This table contains calculated values of density, effective electron mass and lattice parameter a for 8 crystals of space group P3m1 that contain nitrogen. The calculations used SCAN and were carried out in VASP 6.6.1.

| crystal | density (g/cm³) | electron mass (mₑ) | a (Å) |
|---|---|---|---|
| GaB2PN2 | 4.280 | 0.4 | 3.01 |
| ScGaInN3 | 6.760 | 0.4 | 3.17 |
| AlB2PN2 | 3.130 | 0.4 | 2.98 |
| InB2PN2 | 4.895 | 0.2 | 3.14 |
| YGaN2 | 5.242 | 0.2 | 3.53 |
| InAlN2 | 5.476 | 0.2 | 3.30 |
| In2BN3 | 6.330 | 0.1 | 3.26 |
| In3BN4 | 6.444 | 0.1 | 3.35 |

Crystals with a larger effective electron mass mostly have a smaller lattice parameter a. Compare YGaN2 (effective electron mass 0.2 mₑ, lattice parameter a 3.53 Å) with In2BN3 (effective electron mass 0.1 mₑ, lattice parameter a 3.26 Å). Here the crystal with the larger effective electron mass has the larger lattice parameter a.